Overview of mean nearest-neighbour distance and band gap in crystals of space group P-42_1m

This table lists the mean nearest-neighbour distance and band gap of 8 crystals of space group P-42_1m, as calculated with PBEsol in VASP.

| crystal | mean nearest-neighbour distance (Å) | band gap (eV) |
|---|---|---|
| NaPb5 | 3.0902 | 0.000 |
| TaVO4 | 1.9682 | 0.000 |
| NaSn5 | 2.8989 | 0.000 |
| IrRuO4 | 1.9460 | 0.000 |
| YNbO4 | 2.0041 | 2.496 |
| Y2Si3N4O3 | 1.7957 | 2.725 |
| HfSiO4 | 1.8345 | 3.064 |
| MgTa2O6 | 1.9247 | 3.161 |

In most cases, the crystals whose mean nearest-neighbour distance is larger have a smaller band gap. Compared with IrRuO4, YNbO4 has the larger mean nearest-neighbour distance (2.0041 Å against 1.9460 Å), yet its band gap, at 2.496 eV against 0.000 eV, is larger. With almost equal mean nearest-neighbour distance (1.9682 Å for TaVO4, 2.0041 Å for YNbO4), the two still differ clearly in band gap: 0.000 eV and 2.496 eV. With 3.0902 Å, NaPb5 has the largest mean nearest-neighbour distance listed, while Y2Si3N4O3 has the smallest at 1.7957 Å.